The table below lists the elastic constant C44, Young's modulus and band gap of 11 crystals of space group P6_3mc, calculated with rev-vdW-DF2 in VASP.

| crystal | C44 (GPa) | Young's modulus (GPa) | band gap (eV) |
|---|---|---|---|
| NbTeSe | 7 | 52 | 0.00 |
| TiS2 | 8 | 57 | 0.00 |
| Ga2TeSe | 8 | 40 | 0.32 |
| GeSe | 13 | 50 | 0.00 |
| SnSe | 14 | 39 | 0.00 |
| PtS2 | 16 | 74 | 0.71 |
| ReTeS | 16 | 69 | 0.00 |
| MoTeSe | 19 | 81 | 0.65 |
| LaTeCl | 21 | 45 | 2.14 |
| MoTeS | 21 | 92 | 0.45 |
| WTeS | 22 | 98 | 0.59 |

The data suggest that elastic constant C44 and band gap are linked, in the sense that a larger band gap is mostly found together with a higher elastic constant C44. A counterexample is provided by ReTeS and Ga2TeSe. The former has the higher elastic constant C44, 16 GPa as opposed to 8 GPa, but the smaller band gap, 0.00 eV as opposed to 0.32 eV. Another case of this kind concerns MoTeS and PtS2. The elastic constant C44 of MoTeS, at 21 GPa, is higher than the 16 GPa found for PtS2. Nevertheless, its band gap is smaller, with 0.45 eV compared with 0.71 eV.